For 13 crystals of three elements, the table gives the density and mean nearest-neighbour distance, all calculated in the unnamed plane-wave code at the r2SCAN level.

<table>
<tr><th>crystal</th><th>structure</th><th>density (g/cm³)</th><th>mean nearest-neighbour distance (Å)</th></tr>
<tr><td>Mg3ZnO4</td><td>P2/m</td><td>4.47</td><td>2.10</td></tr>
<tr><td>YSc4N5</td><td>I4/mmm</td><td>4.65</td><td>2.22</td></tr>
<tr><td>Sr2LiPt</td><td>Cm</td><td>4.77</td><td>2.88</td></tr>
<tr><td>WMo2Se9</td><td>P-3m1</td><td>5.05</td><td>2.44</td></tr>
<tr><td>GaIn4As5</td><td>Imm2</td><td>5.50</td><td>2.57</td></tr>
<tr><td>La4Se3S</td><td>Pm-3m</td><td>6.17</td><td>3.03</td></tr>
<tr><td>ZrHfO4</td><td>P2_1/c</td><td>7.27</td><td>2.09</td></tr>
<tr><td>LaCoO3</td><td>cubic perovskite</td><td>7.37</td><td>2.06</td></tr>
<tr><td>SnPb3Se4</td><td>Cmmm</td><td>7.57</td><td>3.05</td></tr>
<tr><td>Lu3ZrS4</td><td>Pm-3m</td><td>8.16</td><td>2.67</td></tr>
<tr><td>TiMo3N4</td><td>Pm-3m</td><td>8.18</td><td>2.15</td></tr>
<tr><td>Al2CuIr</td><td>Heusler</td><td>9.66</td><td>2.59</td></tr>
<tr><td>CoNiW2</td><td>Pmmm</td><td>15.55</td><td>2.62</td></tr>
</table>

Knowing the mean nearest-neighbour distance of a crystal here doesn't tell you much about its density.